Using the unnamed code with PBE, we obtained the density and net spin moment per atom of 8 crystals that contain platinum, listed in the table below. The mean atomic mass column is computed from the chemical formula alone.

```
crystal             density (g/cm³)  mean atomic mass (u)  net moment per atom (μB)
FePt (P4/mmm)                14.862                125.46                     1.646
Mn3Co3Pt2 (P4mm)             11.366                 91.47                     2.059
ScTaFe3Pt3 (P-4m2)           13.822                122.34                     0.713
Co2PtO4 (Imma)                7.971                 53.85                     0.815
FePt (CsCl type)             14.564                125.46                     1.711
FePt3 (P4/mmm)               17.852                160.27                     0.000
Co2PdPt (P4mm)               12.966                104.84                     1.120
Fe4NiPtB6 (Amm2)              8.881                 45.17                     0.231
```

No crystal in the table exceeds the density of FePt3, and none falls below that of Co2PtO4. The mean atomic mass and the density tend to move together. Where the mean atomic mass is higher, the density is mostly higher too. An exception appears between Co2PtO4 (mean atomic mass 53.85 u, density 7.971 g/cm³) and Fe4NiPtB6 (mean atomic mass 45.17 u, density 8.881 g/cm³). The mean atomic mass is higher for Co2PtO4, but its density is lower. The lower density of Co2PtO4 relative to Fe4NiPtB6 comes from the room its atoms take up, 11.2 Å³ per atom versus 8.4 Å³, and this outweighs their higher mass. The 5 crystals that contain iron have a mean density of 13.996 g/cm³, the others one of 10.768 g/cm³. Densities from PBE are usually slightly too low, as the volumes it gives are slightly larger than measured.